# Calculated density and volume per atom of crystals of two elements

Using LAMMPS with Tersoff, the density and volume per atom were calculated for 9 crystals of two elements, and the results are collected below. The mean atomic mass is not a calculated result but follows directly from the chemical formula.

| crystal | density (g/cm³) | volume per atom (Å³) | mean atomic mass (u) |
|---|---|---|---|
| SiGe (C2/c) | 3.930 | 21.27 | 50 |
| Si2Ge (C2/c) | 3.419 | 20.85 | 43 |
| Si5Ge2 (Cm) | 3.269 | 20.73 | 41 |
| Si5Ge (Pmma) | 2.885 | 20.44 | 36 |
| Si7Ge (C2/m) | 2.748 | 20.33 | 34 |
| Si11Ge (C2) | 2.610 | 20.23 | 32 |
| SiO2 (C222_1) | 2.118 | 15.70 | 20 |
| SiO2 (P3_221) | 2.421 | 13.74 | 20 |
| SiC2 (P3m1) | 3.176 | 9.08 | 17 |

Crystals with a higher mean atomic mass tend to have a larger volume per atom as well.